So far, 13 crystals of four elements have been calculated with PBE in VASP, and their mean nearest-neighbour distance, density and formation energy are listed in the table. Unlike the other columns, the mean atomic mass comes from the formula and not from the calculations.

```
crystal      structure  mean nearest-neighbour distance (Å)  density (g/cm³)  formation energy (eV/atom)  mean atomic mass (u)
Na4Tl2SeC         R-3m                                 2.89            4.787                      0.1862                  74.0
Ta2VMoSi8       P4/mmm                                 2.61            7.253                     −0.4194                  61.1
GaHgTeSe            C2                                 2.60            5.062                     −0.1948                 119.2
CdNiAg3Se4       P-43m                                 2.57            5.895                     −0.0679                  90.1
Zr4Ti3VSi8          Pm                                 2.54            5.024                     −0.7699                  49.0
Au2PbSbP          Amm2                                 2.52            9.401                      0.0021                 150.8
Ga4Sb2AsP           P1                                 2.49            5.027                     −0.2284                  78.5
GeSnPbC          P-4m2                                 2.45            7.049                      0.7787                 102.6
Ni6Pt2Si7Ge         Pm                                 2.33            7.938                     −0.5110                  63.2
Ta2Nb4C3N3        P3m1                                 2.21           10.233                     −0.8490                  67.6
Zr2NbGeO8        P-4m2                                 2.01            5.844                     −2.6155                  39.7
Li2NbAsO6          R-3                                 1.90            4.671                     −2.0270                  27.8
ScAlBN3           P3m1                                 1.77            3.328                     −0.9263                  20.8
```

Crystals with a larger mean nearest-neighbour distance mostly have a higher formation energy as well, though not in every case. The trend does not hold for Ta2VMoSi8 and GeSnPbC. Although Ta2VMoSi8 has the larger mean nearest-neighbour distance (2.61 Å against 2.45 Å), its formation energy is lower: −0.4194 eV/atom against 0.7787 eV/atom. At 2.89 Å, the mean nearest-neighbour distance of Na4Tl2SeC is the largest in the set, while ScAlBN3 comes lowest with 1.77 Å.